# Calculated density and volume per atom for crystals of space group Pm-3m

We calculated the density and volume per atom for 16 crystals of space group Pm-3m, using PBE in VASP 6.6.1, and collected the results in the table that follows.

\begin{tabular}{lrr}
\hline
crystal & density (g/cm³) & volume per atom (Å³) \\
\hline
TaH4 & 10.3 & 6.0 \\
BeB12 & 1.9 & 9.2 \\
NaTa3O3 & 12.2 & 11.9 \\
YB7 & 2.8 & 12.4 \\
PdGe3F4 & 5.2 & 15.9 \\
Cu4Re3 & 11.6 & 16.6 \\
Be6Ge & 1.8 & 16.7 \\
Ge2F3 & 3.9 & 17.0 \\
Mg4O & 2.2 & 17.2 \\
Ir4Mo & 14.1 & 20.4 \\
Ti3Al2 & 3.2 & 20.4 \\
ScTa3Os & 11.1 & 23.3 \\
PrBi3H & 10.0 & 25.6 \\
TiIn4 & 5.3 & 31.9 \\
Y4Pb3 & 6.8 & 34.2 \\
Cs3Sb4Se & 4.3 & 46.7 \\
\hline
\end{tabular}

Sorting by volume per atom leaves the densities scattered, so for this set there is no clear link between them. Density comes straight from two numbers: the mean atomic mass divided by the volume per atom. Taking the mass in u and the volume in Å³, we multiply by 1.6605 to get g/cm³. If you run down the column, Cs3Sb4Se has the largest volume per atom at 46.7 Å³, and TaH4 has the smallest at 6.0 Å³.

Keep in mind that PBE usually overestimates volumes slightly, so the densities it gives are slightly too low.